Table of band gaps: crystals that contain oxygen

For 10 crystals that contain oxygen, the band gaps given here were computed at the SCAN level using GPAW 26.7.0. Structural relaxation was carried out beforehand with HSE06, and the resulting structures were used without further change. The mean atomic mass given in the table is derived from the composition alone.

| crystal | structure | mean atomic mass (u) | band gap (eV) |
|---|---|---|---|
| SrBi2O6 | P-31m | 66.8 | 1.88 |
| WO3 | ReO3 type | 58.0 | 0.98 |
| LuVO4 | I4_1/amd | 48.3 | 3.42 |
| Sr2TaAlO6 | Fm-3m | 47.9 | 4.18 |
| HfSiO4 | F-43m | 45.1 | 5.33 |
| SrCrO2 | P4/mmm | 42.9 | 0.79 |
| ZrSiO4 | F-43m | 30.6 | 5.39 |
| TiSiO4 | F-43m | 23.3 | 4.72 |
| SiO2 | P6_322 | 20.0 | 6.12 |
| Na2BH4ClO4 | P4/nmm | 13.4 | 5.37 |

The band gaps range from 0.79 eV for SrCrO2 to 6.12 eV for SiO2. The band gaps and mean atomic masses broadly run against each other: where the band gap is larger, the mean atomic mass is mostly lower. One departure concerns LuVO4 and SrCrO2. The band gap is 3.42 eV for LuVO4 and 0.79 eV for SrCrO2, while the mean atomic mass is 48.3 u and 42.9 u respectively, so the mean atomic mass of LuVO4 is higher despite the larger band gap.